**Table of crystals of space group Pmm2 that contain phosphorus with Poisson's ratio, transverse speed of sound and bulk modulus**

The numbers below are calculated, not measured: Poisson's ratio, transverse speed of sound and bulk modulus for 12 crystals of space group Pmm2 that contain phosphorus, obtained with PET-OMAD-S in UPET.

| crystal | Poisson's ratio | transverse speed of sound (km/s) | bulk modulus (GPa) |
|---|---|---|---|
| In6Sb3AsP2 | 0.305 | 2.006 | 48.9 |
| GaIn3Sb3P | 0.297 | 2.014 | 46.7 |
| In4SbAs2P | 0.303 | 2.075 | 51.9 |
| GaInSbP | 0.302 | 2.202 | 55.7 |
| AlTlAsP | 0.302 | 2.230 | 61.5 |
| Ga6Sb3AsP2 | 0.267 | 2.495 | 58.8 |
| GaInAsP | 0.285 | 2.528 | 64.1 |
| AlGaSbP | 0.273 | 2.814 | 63.2 |
| Al6Sb3AsP2 | 0.282 | 2.941 | 62.5 |
| Al4GaInAs4P2 | 0.280 | 2.982 | 68.6 |
| Ta2WMoP4 | 0.273 | 3.257 | 213.3 |
| TaNb3P4 | 0.274 | 3.531 | 182.8 |

Transverse speed of sound and bulk modulus broadly move in the same direction in this set: a higher transverse speed of sound tends to come with a higher bulk modulus. For Al6Sb3AsP2 and GaInAsP, the transverse speed of sound is 2.941 km/s and 2.528 km/s, and the bulk modulus is 62.5 GPa and 64.1 GPa. Here the crystal with the higher transverse speed of sound has the lower bulk modulus, against the tendency. If you sort by transverse speed of sound, TaNb3P4 comes out on top with 3.531 km/s and In6Sb3AsP2 at the bottom with 2.006 km/s.